# Table of crystals of four elements with their Young's modulus and density

For 13 crystals of four elements, the table gives the Young's modulus and density that PET-OMAD-S calculations in UPET 0.3.1 yield.

```
crystal             Young's modulus (GPa)  density (g/cm³)
HfWCN (P31m)                        436.3           14.607
ZrHfWC3 (P3m1)                      427.9           11.717
Ta3NbV2N6 (P321)                    420.6           10.762
Sc2AlGaN4 (P4/mmm)                  383.0            4.951
Zr2Hf2CN3 (C2/m)                    372.6           10.444
GaInB2N4 (I-4)                      357.8            6.104
TiTaVAl5 (P4/mmm)                   184.1            5.608
Mg3ZnTeSe3 (Imma)                    86.1            4.906
AlWAsC (P3m1)                        69.1            7.698
LiGaCdPt (F-43m)                     60.6           10.330
KNa3Mg4Sb4 (I4mm)                    34.8            3.411
Zn6P3I2Br (P31m)                     34.0            4.616
K3NaAg8S6 (Cm)                       26.2            5.119
```

- Of all entries, HfWCN has the highest density, at 14.607 g/cm³, and KNa3Mg4Sb4 the lowest density, at 3.411 g/cm³.
- Crystals with a higher Young's modulus mostly have a higher density as well.
- Compare Sc2AlGaN4 with LiGaCdPt: the Young's modulus is 383.0 GPa for Sc2AlGaN4 and 60.6 GPa for LiGaCdPt, while the density is 4.951 g/cm³ and 10.330 g/cm³. So the crystal with the higher Young's modulus here has the lower density.
- If we average over the 3 crystals that contain hafnium, we obtain a density of 12.256 g/cm³. The remaining crystals give 6.351 g/cm³.